**Calculated minimum direct gaps for crystals of space group C2**

For 9 crystals of space group C2, the table gives minimum direct gaps. Everything in it was computed with r2SCAN in VASP 6.6.1. The structures themselves come from an earlier relaxation with PBE, not with the method used here. The mean atomic mass isn't a calculated result. It follows directly from the formula.

<table>
<tr><th>crystal</th><th>minimum direct gap (eV)</th><th>mean atomic mass (u)</th></tr>
<tr><td>Si2CO6</td><td>6.95</td><td>18.2</td></tr>
<tr><td>Si3SnO8</td><td>4.04</td><td>27.6</td></tr>
<tr><td>In2AsPO8</td><td>2.98</td><td>38.6</td></tr>
<tr><td>HfTi2O6</td><td>4.28</td><td>41.1</td></tr>
<tr><td>Y2TaNbO8</td><td>4.35</td><td>48.3</td></tr>
<tr><td>Bi2AsPO8</td><td>4.00</td><td>54.3</td></tr>
<tr><td>Cs2BiPO4</td><td>2.19</td><td>71.2</td></tr>
<tr><td>Cs2BiAsO4</td><td>2.70</td><td>76.7</td></tr>
<tr><td>Cs2BiSbO4</td><td>2.61</td><td>82.6</td></tr>
</table>

The minimum direct gap ranges from 2.19 eV for Cs2BiPO4 up to 6.95 eV for Si2CO6. There is a general tendency for the mean atomic mass to be lower where the minimum direct gap is larger, with some exceptions. Y2TaNbO8 doesn't fit that tendency. Its minimum direct gap is larger than that of Si3SnO8 (4.35 eV against 4.04 eV), yet its mean atomic mass is higher (48.3 u against 27.6 u).